## Crystals of two elements: calculated minimum direct gap, volume per atom and formation energy

What follows is a table of 8 crystals of two elements with their minimum direct gap, volume per atom and formation energy. None of the values is measured. All were calculated at the vdW-DF-C09 level using SIESTA.

| crystal | structure | minimum direct gap (eV) | volume per atom (Å³) | formation energy (eV/atom) |
|---|---|---|---|---|
| HfO2 | P2_1/c | 4.08 | 11.352 | -3.83 |
| SiC | wurtzite | 3.88 | 10.583 | -0.25 |
| HfO2 | fluorite | 3.75 | 10.688 | -3.78 |
| SiC | P6_3mc | 3.29 | 10.589 | -0.26 |
| ZnS | P6_3mc | 2.28 | 19.765 | -0.91 |
| CdP2 | Pna2_1 | 1.79 | 22.853 | -0.06 |
| WO3 | Cmcm | 1.17 | 14.018 | -2.32 |
| CdS | Cmcm | 0.85 | 20.968 | -0.60 |

There is an inverse tendency here: a larger minimum direct gap usually comes with a smaller volume per atom. The tendency does not always hold. For HfO2 (P2_1/c) the minimum direct gap is 4.08 eV, for SiC (P6_3mc) it is 3.29 eV. The volume per atom of HfO2 (P2_1/c) is 11.352 Å³, which is larger than the 10.589 Å³ of SiC (P6_3mc). Of all the crystals listed, CdP2 has the largest volume per atom (22.853 Å³) and SiC (wurtzite) the smallest (10.583 Å³).